Poisson's ratio, Debye temperature, lattice parameter a and Young's modulus of crystals with the rock-salt structure: calculated values

Listed below are 9 crystals with the rock-salt structure with their Poisson's ratio, Debye temperature, lattice parameter a and Young's modulus, calculated in UPET 0.3.1 at the PET-OMAD-S level.

```
crystal  Poisson's ratio  elastic Debye temperature (K)  a (Å)  Young's modulus (GPa)
LuN                0.148                          474.7  4.664                    326
GeC                0.183                          687.3  4.339                    336
HfN                0.248                          495.1  4.497                    398
BaSe               0.276                          203.3  6.561                     53
PbTe               0.285                          159.1  6.441                     51
PbS                0.295                          203.5  5.905                     65
PbO                0.299                          246.8  5.184                    102
PbSe               0.303                          175.4  6.104                     56
AlP                0.320                          522.8  5.027                    124
```

The lattice parameter a and the Young's modulus tend to move in opposite directions: where the lattice parameter a is larger, the Young's modulus is mostly lower. The tendency does not hold for HfN compared with GeC. Although the lattice parameter a of HfN is larger, at 4.497 Å against 4.339 Å, its Young's modulus of 398 GPa is higher than the 336 GPa of GeC.

Of all entries, BaSe has the largest lattice parameter a (6.561 Å) and GeC the smallest lattice parameter a (4.339 Å). For the 4 crystals that contain lead, the mean lattice parameter a is 5.909 Å. The remaining entries average 5.018 Å. Replacing one element by the next one down its group gives the series PbO 5.184 Å, PbS 5.905 Å, PbSe 6.104 Å, PbTe 6.441 Å. The lattice parameter a increases at each step.